# A table of lattice parameter c and density of states near the Fermi level for crystals with the rutile structure that contain selenium

Below are the lattice parameter c and density of states near the Fermi level of 6 crystals with the rutile structure that contain selenium. They come from r2SCAN calculations in VASP. The mean atomic mass comes from the chemical formula, not from the calculations.

| crystal | c (Å) | DOS within 0.2 eV of the Fermi level (states/eV per atom) | mean atomic mass (u) |
|---|---|---|---|
| MoSe2 | 3.395 | 0.675 | 85 |
| TiSe2 | 3.576 | 0.130 | 69 |
| OsSe2 | 3.878 | 0.330 | 116 |
| RhSe2 | 3.878 | 1.218 | 87 |
| IrSe2 | 3.902 | 1.131 | 117 |
| PbSe2 | 4.187 | 0.542 | 122 |

The lattice parameter c ranges from 3.395 Å for MoSe2 to 4.187 Å for PbSe2. Lattice parameter c and mean atomic mass mostly rise together. A larger lattice parameter c usually comes with a higher mean atomic mass. An exception is TiSe2. Its lattice parameter c of 3.576 Å is larger than the 3.395 Å of MoSe2. Its mean atomic mass of 69 u is lower than the 85 u of MoSe2. The lattice parameter c of RhSe2 (3.878 Å) is close to that of IrSe2 (3.902 Å). The mean atomic mass, however, is 87 u for RhSe2 and 117 u for IrSe2.